Density of states near the Fermi level and lattice parameter a of crystals of space group Pmn2_1 that contain carbon

For 11 crystals of space group Pmn2_1 that contain carbon, the density of states near the Fermi level and lattice parameter a were calculated with PBEsol using GPAW 26.7.0, and the results are collected below.

```
crystal  DOS within 0.2 eV of the Fermi level (states/eV per atom)   a (Å)
TiSiSnC                                                      0.584  3.1627
ZrSiSnC                                                      0.559  3.2175
Sn3C                                                         0.411  3.5951
SiSnPbC                                                      0.369  3.1788
SnGeSiC                                                      0.286  3.0996
SiGe2C                                                       0.241  3.0934
MgGeB2C                                                      0.192  2.8071
CdGeB2C                                                      0.189  2.8274
ZnGeB2C                                                      0.154  2.8024
Si3C                                                         0.147  3.3604
Ge3C                                                         0.085  3.5631
```

No clear link between the lattice parameter a and the density of states near the Fermi level shows up in these results. The density of states near the Fermi level ranges from 0.085 states/eV per atom for Ge3C up to 0.584 states/eV per atom for TiSiSnC.